### Films with (110) faces compared by surface energy and density of states near the Fermi level

For 9 films with (110) faces we calculated the surface energy and density of states near the Fermi level with r2SCAN, using GPAW. The results are collected in the table below.

| crystal | crystal structure | film | surface energy (J/m²) | DOS within 0.2 eV of the Fermi level (states/eV per atom) |
|---|---|---|---|---|
| NbRh(110) | P4/mmm | 8.0 Å | 2.6 | 1.12 |
| TiFe(110) | CsCl type | 16.5 Å | 2.9 | 0.47 |
| WMo2(110) | I4/mmm | 4.4 Å | 3.0 | 0.88 |
| HfTiCN(110) | P4/mmm | 6.6 Å | 1.7 | 0.29 |
| Cd(110) | I4/mmm | 13.6 Å | 0.3 | 0.29 |
| Ir(110) | fcc | 16.3 Å | 3.1 | 1.14 |
| TaO2(110) | I4_1/amd | 5.7 Å | 2.1 | 0.36 |
| Li2GaAu(110) | F-43m | 10.9 Å | 0.9 | 0.34 |
| TiNbC2(110) | P4/mmm | 4.4 Å | 1.8 | 0.34 |

Splitting the table by whether the crystals contain titanium gives a mean density of states near the Fermi level of 0.37 states/eV per atom for those 3 crystals and 0.69 states/eV per atom for the rest. In most rows, a higher density of states near the Fermi level is paired with a higher surface energy. Treat this as a tendency, not a rule. A counterexample: NbRh(110) (density of states near the Fermi level 1.12 states/eV per atom, surface energy 2.6 J/m²) and TiFe(110) (density of states near the Fermi level 0.47 states/eV per atom, surface energy 2.9 J/m²). The density of states near the Fermi level of NbRh(110) is higher, yet its surface energy is lower.